Here you will find 9 films with (100) faces with their density of states near the Fermi level, surface energy and work function, each value calculated using r2SCAN as implemented in GPAW 26.7.0.

| crystal | crystal structure | film | DOS within 0.2 eV of the Fermi level (states/eV per atom) | surface energy (J/m²) | work function (eV) |
|---|---|---|---|---|---|
| Ti2Cu(100) | I4/mmm | 5.8 Å | 1.1 | 2.2 | 3.547 |
| Ti2Mo3(100) | C2/m | 19.0 Å | 1.0 | 2.4 | 3.457 |
| LaPd2Ge2(100) | I4/mmm | 4.3 Å | 0.7 | 1.2 | 4.010 |
| Ti2SiGe(100) | Pmn2_1 | 7.3 Å | 0.6 | 1.7 | 3.943 |
| NiCu5(100) | C2/m | 7.5 Å | 0.5 | 1.8 | 4.406 |
| NiAg2Sn(100) | P4/nmm | 8.4 Å | 0.4 | 1.0 | 4.424 |
| SrPd2As2(100) | I4/mmm | 8.7 Å | 0.4 | 0.8 | 3.895 |
| ZnAl4Ni(100) | I422 | 15.1 Å | 0.3 | 1.2 | 4.353 |
| Si7C(100) | C2/m | 7.5 Å | 0.3 | -0.1 | 4.951 |

Of all entries, Si7C(100) has the largest work function (4.951 eV) and Ti2Mo3(100) has the smallest work function (3.457 eV). As a rough rule in this set, the higher the density of states near the Fermi level, the smaller the work function, with some pairs breaking the pattern. There are exceptions, LaPd2Ge2(100) among them. Its density of states near the Fermi level (0.7 states/eV per atom) is higher than that of SrPd2As2(100) (0.4 states/eV per atom), while its work function (4.010 eV) is larger than that of SrPd2As2(100) (3.895 eV).